## Table of work function and density of states near the Fermi level for single layers

This report covers 7 single layers. Their work function and density of states near the Fermi level were obtained from PBEsol calculations carried out with Quantum ESPRESSO. Before these calculations, the structures had already been relaxed with PBE.

```
crystal   work function (eV)  DOS within 0.2 eV of the Fermi level (states/eV per atom)
HfTeSe                 4.939                                                       0.18
WTeSe                  4.613                                                       0.26
TaFeSe4                4.795                                                       0.29
TaMoTe4                4.824                                                       0.34
HfTiPTe2               4.981                                                       0.44
ZrTiPTe2               5.029                                                       0.46
NbSe2                  5.599                                                       0.90
```

- The density of states near the Fermi level spans the range from 0.18 states/eV per atom for HfTeSe to 0.90 states/eV per atom for NbSe2.
- There is a tendency in the table: a higher density of states near the Fermi level mostly comes with a larger work function.
- The tendency does not hold for TaFeSe4 and HfTeSe. The density of states near the Fermi level of TaFeSe4 is higher, 0.29 states/eV per atom compared with 0.18 states/eV per atom, but its work function, 4.795 eV, is smaller than that of HfTeSe, 4.939 eV.